Results for crystals of space group I-4m2: minimum direct gap and effective hole mass

Calculations with PBEsol in VASP gave the minimum direct gap and effective hole mass of the 12 crystals of space group I-4m2 listed here. The mean atomic mass followed from the formula and was not part of the calculated results.

| crystal | mean atomic mass (u) | minimum direct gap (eV) | hole mass (mₑ) |
|---|---|---|---|
| LiLaNb2O7 | 40 | 1.8 | 1.5 |
| YAl2In2N5 | 44 | 1.0 | 0.7 |
| Zn2HgTe3 | 119 | 0.4 | 0.1 |
| LuScTa2O8 | 59 | 4.0 | 1.5 |
| Sc2AlInN4 | 36 | 1.5 | 0.7 |
| YNbSi2O8 | 30 | 2.9 | 2.4 |
| SiGeO4 | 27 | 4.1 | 2.5 |
| Al3Ga2As4N | 53 | 0.4 | 0.1 |
| Sc5In2N7 | 39 | 1.7 | 1.2 |
| Zn5Se2S3 | 58 | 1.6 | 0.3 |
| MgCd2Se3 | 81 | 1.1 | 0.3 |
| ScSnSe2I | 90 | 0.5 | 0.2 |

The 4 crystals that contain oxygen had a mean minimum direct gap of 3.2 eV, the others one of 1.0 eV. A larger effective hole mass generally went together with a larger minimum direct gap. One exception was YAl2In2N5: its effective hole mass was larger than that of Zn5Se2S3 (0.7 mₑ against 0.3 mₑ), yet its minimum direct gap was smaller (1.0 eV against 1.6 eV).